## Calculated volume per atom and formation energy for crystals that contain lanthanum

We calculate the volume per atom and formation energy of 8 crystals that contain lanthanum with optB88-vdW, using CP2K 2026.2, and collect the results below.

| crystal | volume per atom (Å³) | formation energy (eV/atom) |
|---|---|---|
| LaBC (I4mm) | 18.9 | -0.0197 |
| Ca3LaSi8 (P-4m2) | 21.4 | -0.4098 |
| LaSc3As4 (Pm-3m) | 23.5 | -1.3696 |
| Ca3LaGe8 (P-4m2) | 25.0 | -0.4573 |
| LaNbS4 (I4_1/a) | 25.1 | -1.6063 |
| La6AlInN2 (Fm-3m) | 27.3 | -0.9009 |
| RbLaS2 (R-3m) | 30.6 | -2.1472 |
| CsLaS2 (R-3m) | 32.6 | -2.1374 |

LaBC has the highest formation energy in the table, at -0.0197 eV/atom, and RbLaS2 the lowest, at -2.1472 eV/atom. The volume per atom and the formation energy mostly move in opposite directions across the table. Compare Ca3LaGe8 and LaSc3As4. The volume per atom of Ca3LaGe8 is larger, 25.0 Å³ against 23.5 Å³, yet its formation energy of -0.4573 eV/atom is higher than the -1.3696 eV/atom of LaSc3As4. Ca3LaGe8 and LaNbS4 have nearly the same volume per atom, 25.0 Å³ and 25.1 Å³, but clearly different formation energies, -0.4573 eV/atom and -1.6063 eV/atom.